Band gap and mean nearest-neighbour distance of single layers: calculated values

Listed below are 9 single layers together with their band gap and mean nearest-neighbour distance. These quantities were computed with PBEsol, and the calculations were run in VASP.

| crystal | band gap (eV) | mean nearest-neighbour distance (Å) |
|---|---|---|
| Fe8Te3SeS4 | 0.00 | 2.199 |
| Ge2IBr3 | 2.00 | 2.826 |
| TiWTe3Se | 0.00 | 2.616 |
| MgTiO3 | 3.49 | 1.909 |
| HfSnSe3S | 0.00 | 2.606 |
| ZnSiSe3 | 0.00 | 2.452 |
| ReMo2Se3S3 | 0.00 | 2.418 |
| GeSn3Se4 | 0.86 | 2.642 |
| SiSeS | 0.58 | 2.368 |

Within this table, the mean nearest-neighbour distance and the band gap show no clear relation to each other. Among the crystals in the table, Ge2IBr3 has the largest mean nearest-neighbour distance, at 2.826 Å, and MgTiO3 has the smallest mean nearest-neighbour distance, at 1.909 Å.